Shear modulus and elastic constant C44 of crystals of space group R3: calculated values

The table below gives the shear modulus and elastic constant C44 of 12 crystals of space group R3, calculated with r2SCAN in the unnamed code.

| crystal | shear modulus (GPa) | C44 (GPa) |
|---|---|---|
| Hg6Se5S | 13.3 | 11 |
| Zn6Se5S | 30.3 | 25 |
| ScFeBi2O6 | 38.7 | 34 |
| MgZnSn2O6 | 69.0 | 54 |
| MgZnGe2O6 | 88.6 | 62 |
| MgZnSi2O6 | 110.0 | 72 |
| Ir4SiGe3 | 65.5 | 72 |
| Sc2AlBiO6 | 70.2 | 72 |
| Sc3InO6 | 82.1 | 84 |
| Sc2AlGaO6 | 94.3 | 91 |
| Ru4Si3Ge | 106.8 | 97 |
| Co3IrSi4 | 108.9 | 106 |

The elastic constant C44 is highest for Co3IrSi4 and lowest for Hg6Se5S, at 106 GPa and 11 GPa. There is a general tendency for the elastic constant C44 to be higher where the shear modulus is higher. This does not hold for MgZnSi2O6 and Sc2AlGaO6. The shear modulus of MgZnSi2O6 is higher, at 110.0 GPa against 94.3 GPa, but its elastic constant C44 is lower, at 72 GPa against 91 GPa. Averaged over the 4 crystals that contain silicon, the elastic constant C44 is 87 GPa. For the remaining crystals it is 54 GPa. Down the group, the elastic constant C44 becomes smaller at each step, as the series MgZnSi2O6 72 GPa, MgZnGe2O6 62 GPa, MgZnSn2O6 54 GPa shows.